Below are the change in volume per atom and distance to the site's neighbours of 15 point defects in crystals that contain carbon. All values were calculated at the r2SCAN+D3(BJ)-ATM level with the unnamed plane-wave code.

```
crystal	crystal structure	defect	change in volume (%)	mean distance to neighbours (Å)
Si3C	Imm2	3.33% B	-2.41	1.71
Zr3CN	R3c	F-doped, cell of 30 atoms	0.17	2.39
HfNbCN	R3m	14.3% Zr	0.25	2.28
CsCuC2	P4_2/mmc	P-doped, cell of 32 atoms	0.53	1.63
Si2GeSnC2	Imm2	Ga-doped, cell of 30 atoms	0.80	2.01
GeC	P3m1	B-doped, cell of 40 atoms	0.85	2.00
Ti3Ta3Al2C4	P3m1	16.7% Ag	0.87	2.43
CdCN2	R-3m	Ge-doped, cell of 64 atoms	1.52	1.67
Si5Ge2SnC4	P3m1	20% Ga	1.75	2.06
NbSiC2	P6_3mc	P-doped, cell of 32 atoms	2.31	2.35
SiC	R3m	12.5% Ga	2.35	2.00
SrB2C2	I4/mcm	Ga-doped, cell of 40 atoms	3.12	1.84
CN	Pnnm	Ga-doped, cell of 64 atoms	3.40	1.78
Ti5C2N3	C2/m	P-doped, cell of 30 atoms	3.49	2.30
Si7SnC8	F-43m	12.5% As	9.16	2.26
```

Si3C with 3.33% B shows the smallest change in volume per atom (-2.41 %), and Si7SnC8 with 12.5% As the largest (9.16 %). I see no clear relation between the change in volume per atom and the distance to the site's neighbours in this table. A mean change in volume per atom of 3.90 % is found for the 3 crystals that contain tin, compared with 1.37 % for the remainder.